### Crystals of three elements: calculated mean nearest-neighbour distance, elastic constant C12 and Debye temperature

For 15 crystals of three elements, the table reports mean nearest-neighbour distance, elastic constant C12 and Debye temperature as obtained from calculations with MACE-MPA-0. These calculations were carried out in MACE.

```
crystal         structure  mean nearest-neighbour distance (Å)  C12 (GPa)  elastic Debye temperature (K)
TaVC2              P4/mmm                               2.1676     271.27                            654
TaNiSi       half-Heusler                               2.4400     179.54                            390
HfNb3N4             Pm-3m                               2.2387     176.88                            411
Zr4MoN5              R-3m                               2.2731     170.79                            538
ZnAl5O8             F-43m                               1.8933     164.94                            773
Nb6CoCu              Pm-3                               2.6121     103.16                            369
Mn3AlC              Pm-3m                               2.0772      97.35                            596
LiNi3C              Pm-3m                               2.0335      91.50                            497
Al4AsP3             I-42m                               2.3891      76.95                            481
Mn2NiAg            P4/mmm                               2.6115      63.83                            332
MnCdS2               R-3m                               2.6578      53.72                            286
CsSbO3   cubic perovskite                               2.2680      52.93                            434
LiMg2Zn           Heusler                               2.8604      27.44                            364
NaLiS2               P3m1                               2.4644      24.21                            287
Ba3ZnO              Pm-3m                               2.9797      16.93                            181
```

Across the table, the elastic constant C12 is highest for TaVC2 and lowest for Ba3ZnO. The two values are 271.27 GPa and 16.93 GPa. The data show a tendency for the elastic constant C12 and the Debye temperature to move together. A crystal with a higher elastic constant C12 mostly has a higher Debye temperature. One exception concerns TaNiSi and Mn3AlC. Of the two, TaNiSi has the higher elastic constant C12, at 179.54 GPa compared with 97.35 GPa. Its Debye temperature of 390 K is nevertheless lower than the 596 K found for Mn3AlC. The mean elastic constant C12 is 47.72 GPa over the 3 crystals that contain lithium. Over all other crystals it is 119.02 GPa.